Calculations with PBE+SOC in FLEUR MaX-R8.1 supplied the band gaps shown below for 8 crystals of two elements. The geometries were taken from an earlier relaxation with r2SCAN. The mean atomic mass requires no calculation beyond the formula itself.

```
crystal	structure	mean atomic mass (u)	band gap (eV)
NaCl	rock salt	29.22	5.2
NaI	rock salt	74.95	3.3
K3Sb	P6_3/mmc	59.76	0.3
GeTe	rock salt	100.11	0.2
K3Bi	P6_3/mmc	81.57	0.0
WSb2	C2/m	142.45	0.0
LaPt5	P6/mmm	185.72	0.0
InP	P4/mmm	72.90	0.0
```

As a rule, though not without exceptions, the crystals whose mean atomic mass is higher have the smaller band gap. One exception is GeTe: its mean atomic mass of 100.11 u is higher than the 72.90 u of InP, but its band gap, 0.2 eV, is larger than that of InP, 0.0 eV.